The table lists the maximum shift of a host atom, outward shift of the neighbours and defect formation energy of 6 nitrogen vacancies, calculated with MACE-MPA-0 in MACE 0.3.16.

| crystal | crystal structure | defect | max. shift of a host atom (Å) | mean outward shift of neighbours (Å) | defect formation energy (eV) |
|---|---|---|---|---|---|
| Si3Ge3N8 | R-3m | N vacancy (next to 2 Ge and 2 Si), cell of 27 atoms | 0.192 | -0.007 | 2.966 |
| Si5GeN8 | Pm | N vacancy (site 4 of 8), cell of 27 atoms | 0.149 | -0.085 | 2.849 |
| MgHf3N4 | Pm-3m | N vacancy (next to 4 Hf and 2 Mg), cell of 31 atoms | 0.053 | 0.021 | 3.844 |
| Sc5Al2N7 | C2/m | N vacancy (site 2 of 4), cell of 41 atoms | 0.193 | 0.123 | 2.889 |
| Ga5InN6 | Pm | N vacancy (site 5 of 6), cell of 23 atoms | 0.249 | -0.113 | 1.772 |
| ScAl2N3 | P6_3mc | N vacancy (next to 4 Al), cell of 47 atoms | 0.067 | -0.030 | 4.948 |

As a rule, the maximum shift of a host atom is smaller for the crystals whose defect formation energy is higher. The N vacancy in Si3Ge3N8 departs from the tendency relative to the N vacancy in Si5GeN8: a higher defect formation energy (2.966 eV against 2.849 eV) with a larger maximum shift of a host atom (0.192 Å against 0.149 Å). The maximum shift of a host atom ranges from 0.053 Å for the N vacancy in MgHf3N4 to 0.249 Å for the N vacancy in Ga5InN6. Defect energies are for neutral defects, with atoms exchanged with the pure elements.